Calculated density and volume per atom for crystals that contain niobium

Here we give calculated density and volume per atom for 10 crystals that contain niobium. All values come from PET-OMat-S runs in UPET.

```
crystal	structure	density (g/cm³)	volume per atom (Å³)
KNbSO2	P4mm	3.39	19.211
TaNbAl6	C2/m	5.65	16.016
TiNbSi4	Pmma	4.75	14.743
TiNbCu2	P2/m	7.57	14.695
NbCo2Mo	Cmmm	9.41	13.533
NbMnP	Pnma	7.50	13.195
ZrTa2Nb2WN6	P-6	10.66	11.770
HfNb2CN2	P-3m1	9.75	11.482
TaNbCr2O8	Imm2	6.16	11.372
Ta3NbN4O4	P1	9.56	10.935
```

- Of all entries, ZrTa2Nb2WN6 has the highest density, at 10.66 g/cm³, and KNbSO2 the lowest, at 3.39 g/cm³.
- Crystals with a higher density tend to have a smaller volume per atom.
- Despite a density of 9.41 g/cm³, higher than the 6.16 g/cm³ of TaNbCr2O8, NbCo2Mo has a volume per atom of 13.533 Å³, which is larger than the 11.372 Å³ of TaNbCr2O8.
- For NbCo2Mo the larger volume per atom is outweighed by heavier atoms, 77 u on average against 42 u for TaNbCr2O8, so NbCo2Mo ends up the denser of the two.
- ZrTa2Nb2WN6 is another exception: its density of 10.66 g/cm³ is higher than the 9.56 g/cm³ of Ta3NbN4O4, yet its volume per atom of 11.770 Å³ is larger than the 10.935 Å³ of Ta3NbN4O4.
- Heavier atoms explain why ZrTa2Nb2WN6 is denser than Ta3NbN4O4 despite its larger volume per atom. The mean atomic mass is 76 u for ZrTa2Nb2WN6 and 63 u for Ta3NbN4O4.
- Averaged over the 3 entries that contain nitrogen, the density is 9.99 g/cm³. For the rest it is 6.35 g/cm³.

Whether every one of these crystals can actually be made is not settled by such calculations. Some of them exist only on paper.